# Mean nearest-neighbour distance and maximum zone-centre phonon frequency without LO shift of crystals that contain vanadium

This table contains 6 crystals that contain vanadium together with their mean nearest-neighbour distance and maximum zone-centre phonon frequency without LO shift, each calculated with PBEsol as implemented in the unnamed plane-wave code.

| crystal | structure | mean nearest-neighbour distance (Å) | max. phonon at Γ, no LO shift (cm⁻¹) |
|---|---|---|---|
| HfV2 | cubic Laves | 2.699 | 265 |
| V5Au | Cmmm | 2.485 | 293 |
| TiVSi2Ge2 | F222 | 2.532 | 374 |
| VRuSi4 | P4/mmm | 2.477 | 424 |
| Ta2VN3 | R32 | 2.155 | 640 |
| Ta2VRu2N5 | P-6m2 | 2.093 | 649 |

In general, the mean nearest-neighbour distance is smaller where the maximum zone-centre phonon frequency without LO shift is higher. Compared with V5Au, TiVSi2Ge2 has a higher maximum zone-centre phonon frequency without LO shift (374 cm⁻¹ against 293 cm⁻¹) and nevertheless a larger mean nearest-neighbour distance (2.532 Å against 2.485 Å).